## Computed net spin moment per atom and band gap of crystals that contain nickel

For 10 crystals that contain nickel, the net spin moment per atom and band gap given here were computed with LDA, using Quantum ESPRESSO. Before these calculations, each structure was relaxed with rev-vdW-DF2. As is usual for LDA, the calculated band gaps are expected to be smaller than measured ones.

| crystal | structure | net moment per atom (μB) | band gap (eV) |
|---|---|---|---|
| NiBr2 | CdI2 type | 0.66 | 0.181 |
| NiI2 | CdI2 type | 0.00 | 0.000 |
| NiSnBr6 | R3 | 0.25 | 0.772 |
| NiPdW2O8 | Immm | 0.13 | 0.000 |
| NiCl2 | R-3m | 0.67 | 0.538 |
| NiSnI6 | R3 | 0.25 | 0.239 |
| CrNiAs2Se6 | C2 | 0.20 | 0.000 |
| CoNiN2Cl2 | Amm2 | 0.08 | 0.000 |
| NiH2O2 | P-3m1 | 0.40 | 0.680 |
| NiSnCl6 | R3 | 0.25 | 1.054 |

No crystal here exceeds NiCl2 in net spin moment per atom, and none falls below NiI2, whose value of 0.00 μB compares with 0.67 μB for NiCl2. Sorting the table by net spin moment per atom shows the band gap changing in the same direction in most cases, if not in all. Not every pair follows it, however. For NiBr2 the net spin moment per atom is 0.66 μB and for NiSnBr6 it is 0.25 μB, so NiBr2 has the larger net spin moment per atom, but its band gap of 0.181 eV is smaller than the 0.772 eV found for NiSnBr6.